The table lists 7 crystals of space group Imm2 together with their effective hole mass and band gap. All values were calculated with RPBE in SIESTA 5.4.2. Before these calculations, all structures had been relaxed with PBE.

| crystal | hole mass (mₑ) | band gap (eV) |
|---|---|---|
| Ga2In3As2P3 | 0.1 | 0.4 |
| In5AsP4 | 0.1 | 0.5 |
| ScPb2BiO6 | 1.0 | 1.3 |
| Al5As4P | 0.3 | 1.6 |
| Al4GaAs5 | 0.2 | 1.6 |
| HfAl2PbO6 | 1.3 | 3.1 |
| BaHfAl2O6 | 1.3 | 3.9 |

For BaHfAl2O6 the band gap is 3.9 eV, the largest value in the table. For Ga2In3As2P3 it is 0.4 eV, the smallest value. Compare any two crystals in the table. In most cases, the one with the larger band gap also has the larger effective hole mass. Al4GaAs5 and ScPb2BiO6 run against this tendency. Although Al4GaAs5 has the larger band gap (1.6 eV, compared with 1.3 eV for ScPb2BiO6), its effective hole mass of 0.2 mₑ is smaller than the 1.0 mₑ of ScPb2BiO6. Consider only the 4 crystals that contain aluminium. Their mean band gap comes to 2.5 eV. The remaining crystals give a mean of 0.7 eV.